In the table, calculated values of the maximum zone-centre phonon frequency without LO shift, minimum optical phonon frequency, Fermi velocity and density of states near the Fermi level are given for 10 crystals of space group P4/mmm that contain selenium. The calculations were performed with VASP 6.6.1 at the PBEsol level.

```
crystal   max. phonon at Γ, no LO shift (cm⁻¹)  min. optical phonon at Γ (cm⁻¹)  mean Fermi velocity (×10⁵ m/s)  DOS within 0.2 eV of the Fermi level (states/eV per atom)
LiAgSe                                     282                           -66.70                             5.0                                                      0.177
MgCdTeSe                                   206                           -29.36                             5.5                                                      0.157
Hg2SeS                                     193                            38.15                             6.0                                                      0.469
LiAuSe                                     303                           -85.65                             6.5                                                      0.307
CdPbSeS                                    142                           -46.16                             6.7                                                      0.151
HgPbSe2                                    127                            24.04                             6.7                                                      0.269
ZnPbSeS                                    185                          -134.95                             7.2                                                      0.216
CdSnSe2                                    129                            39.58                             7.4                                                      0.193
HgSnSe2                                    133                            31.82                             8.3                                                      0.248
ZnSnSe2                                    145                           -54.43                             8.4                                                      0.224
```

No clear relation between the minimum optical phonon frequency and the density of states near the Fermi level is apparent in this table. When the crystals are divided according to whether they contain mercury, mean densities of states near the Fermi level of 0.329 states/eV per atom (for the 3 that do) and 0.204 states/eV per atom (for the others) are found. Negative entries in the phonon frequency table denote imaginary frequencies. Their presence indicates that the structure is unstable in the form considered.